## A table of formation energy and mean nearest-neighbour distance for crystals that contain silicon

Calculations with PBEsol in Quantum ESPRESSO 7.5 supply the formation energy and mean nearest-neighbour distance of 18 crystals that contain silicon, which the following table sets side by side.

```
crystal      structure  formation energy (eV/atom)  mean nearest-neighbour distance (Å)
SiO2             I-4m2                      −2.854                                1.622
Si3GeO8           P312                      −2.558                                1.626
Li4Si2PN3         Amm2                      −0.277                                1.816
Si7PbC8            R3m                       0.062                                1.896
Si4C              Imma                       0.487                                2.156
Si2Ge2PbC         Imm2                       0.436                                2.220
TiCo6Si6        P6/mmm                      −0.641                                2.338
VIrSi2          Pmc2_1                      −0.426                                2.344
Si9Sn             Imm2                       0.047                                2.368
TaNi6SiGe          P-6                      −0.297                                2.389
Si2Ge3Sn            Cm                       0.057                                2.428
ZrPt4MoSi6          Pm                      −0.716                                2.453
AlRu4Si3         Im-3m                      −0.735                                2.525
ScCuSi           P-62m                      −0.727                                2.537
ZrTi7Si8          Amm2                      −0.610                                2.593
ZrTi2TaSi4        Pmmm                      −0.527                                2.611
Ta2W2Si5Ge3         Pm                      −0.334                                2.649
Ba3LaSi8          Cmmm                      −0.452                                2.686
```

No crystal here has a mean nearest-neighbour distance above that of Ba3LaSi8, 2.686 Å, and none falls below that of SiO2, 1.622 Å. This set of crystals reveals no clear connection between the mean nearest-neighbour distance and the formation energy.